The table lists longitudinal speed of sound, mean nearest-neighbour distance and formation energy for 7 crystals of space group Pm-3m, calculated with PBE in VASP.

| crystal | longitudinal speed of sound (km/s) | mean nearest-neighbour distance (Å) | formation energy (eV/atom) |
|---|---|---|---|
| Mg8Si3Ge | 7.101 | 2.76 | -0.187 |
| AlCo3C | 7.463 | 2.01 | -0.255 |
| La3InC | 4.096 | 2.84 | -0.358 |
| ZrRu3C | 6.937 | 2.21 | -0.363 |
| SrB6 | 9.283 | 1.90 | -0.450 |
| Ti3AuC | 6.315 | 2.26 | -0.659 |
| Y4P3N | 6.307 | 2.76 | -1.464 |

There is a general tendency for a higher longitudinal speed of sound to go with a smaller mean nearest-neighbour distance. The comparison of Mg8Si3Ge with Ti3AuC runs against the tendency: the longitudinal speed of sound of Mg8Si3Ge is higher (7.101 km/s against 6.315 km/s), whereas its mean nearest-neighbour distance is larger (2.76 Å against 2.26 Å). Ti3AuC and Y4P3N have nearly the same longitudinal speed of sound (6.315 km/s and 6.307 km/s), yet their mean nearest-neighbour distances differ clearly: 2.26 Å and 2.76 Å.